CP2K calculations with PBE gave the density and mean nearest-neighbour distance of the 11 crystals of two elements tabulated below. The mean atomic mass is taken from the formula, not from any calculation.

```
crystal             density (g/cm³)  mean atomic mass (u)  mean nearest-neighbour distance (Å)
TiO2 (C2/m)                     3.6                  26.6                                1.864
RhO2 (rutile)                   6.9                  45.0                                1.973
Ta3N5 (Imm2)                   11.1                  76.6                                2.014
ZnSe (P6_3mc)                   5.0                  72.2                                2.488
MnMo3 (R-3m)                    9.7                  85.7                                2.674
ZrZn3 (P6_3/mmc)                7.2                  71.8                                2.743
Ti2Sn (P6_3/mmc)                6.3                  71.5                                2.785
CdTe (zinc blende)              5.4                 120.0                                2.875
Nb3Ga (Cu3Au type)              8.3                  87.1                                2.914
Ge2Sn3 (P4/mbm)                 6.5                 100.3                                3.062
CaTe (CsCl type)                4.6                  83.8                                3.405
```

- The mean atomic mass mostly follows the mean nearest-neighbour distance, being higher in crystals whose mean nearest-neighbour distance is larger.
- Ti2Sn and Ta3N5 run against the tendency. Ti2Sn has the larger mean nearest-neighbour distance, 2.785 Å against 2.014 Å, yet the lower mean atomic mass, 71.5 u against 76.6 u.
- The largest mean nearest-neighbour distance belongs to CaTe (3.405 Å), the smallest mean nearest-neighbour distance to TiO2 (1.864 Å).